The table lists the densities of states near the Fermi level of 12 crystals that contain tantalum, as calculated with PBE in FLEUR. The mean atomic mass column follows directly from the formula, not from the calculations.

\begin{tabular}{lrrr}
\hline
crystal & structure & mean atomic mass (u) & DOS within 0.2 eV of the Fermi level (states/eV per atom) \\
\hline
Ta3NbP4 & Pmm2 & 94.96 & 0.175 \\
Ta2NbSi6 & C2/m & 69.26 & 0.293 \\
Ta2Nb3CN4 & P3m1 & 70.87 & 0.297 \\
Ta2MoSi6 & C222 & 69.60 & 0.313 \\
TaInS2 & P-6m2 & 89.97 & 0.361 \\
Mg2ScTaS6 & Fm-3m & 46.69 & 0.368 \\
TaWMo2 & Heusler & 139.17 & 0.448 \\
Ta3NbGe4 & Pmmm & 115.78 & 0.666 \\
TiTaRu2 & P4/mmm & 107.74 & 0.822 \\
Ta3NbRu4 & I4/mmm & 130.00 & 0.870 \\
TaNi2Ru & P4/mmm & 99.85 & 0.879 \\
Ta3Nb2Ru3 & R-3m & 128.98 & 0.965 \\
\hline
\end{tabular}

The density of states near the Fermi level ranges from 0.175 states/eV per atom for Ta3NbP4 to 0.965 states/eV per atom for Ta3Nb2Ru3. Crystals with a higher density of states near the Fermi level tend to have a higher mean atomic mass as well. An exception is Mg2ScTaS6: its density of states near the Fermi level is higher than that of Ta3NbP4 (0.368 states/eV per atom against 0.175 states/eV per atom), yet its mean atomic mass is lower (46.69 u against 94.96 u). TaNi2Ru and TaWMo2 also run counter to the tendency, since for TaNi2Ru a higher density of states near the Fermi level (0.879 states/eV per atom vs. 0.448 states/eV per atom for TaWMo2) is accompanied by a lower mean atomic mass (99.85 u vs. 139.17 u for TaWMo2). Despite almost equal values of density of states near the Fermi level, 0.361 states/eV per atom for TaInS2 and 0.368 states/eV per atom for Mg2ScTaS6, the mean atomic mass is 89.97 u for the one and 46.69 u for the other. The mean density of states near the Fermi level is 0.884 states/eV per atom for the 4 crystals that contain ruthenium and 0.365 states/eV per atom for all others in the table.